Given: the Fermi velocity and density of states near the Fermi level of 12 crystals with the rock-salt structure, as calculated with PBE in FLEUR MaX-R8.1. Structures: relaxed with PBEsol before the calculations reported here. The mean atomic mass needs no calculation of the crystal. The formula gives it.

```
crystal  mean Fermi velocity (×10⁵ m/s)  DOS within 0.2 eV of the Fermi level (states/eV per atom)  mean atomic mass (u)
HfGe                               4.75                                                       0.26                 125.6
VSe                                1.98                                                       1.34                  65.0
MnTe                               5.22                                                       0.74                  91.3
ZrB                                6.47                                                       0.58                  51.0
TiAs                               4.45                                                       0.76                  61.4
LaS                                7.13                                                       0.55                  85.5
TmAs                               0.66                                                       5.96                 121.9
MnAs                               6.34                                                       0.62                  64.9
CuO                                4.66                                                       0.73                  39.8
AlAs                               7.42                                                       0.40                  51.0
MoP                                3.88                                                       1.20                  63.5
HoBi                               0.34                                                       8.90                 187.0
```

As a tendency, the density of states near the Fermi level is lower where the Fermi velocity is higher. ZrB and HfGe go against it. Although the Fermi velocity of ZrB (6.47 ×10⁵ m/s) is higher than that of HfGe (4.75 ×10⁵ m/s), its density of states near the Fermi level (0.58 states/eV per atom) is higher than the 0.26 states/eV per atom of HfGe. Of these, AlAs has the highest Fermi velocity (7.42 ×10⁵ m/s) and HoBi the lowest Fermi velocity (0.34 ×10⁵ m/s).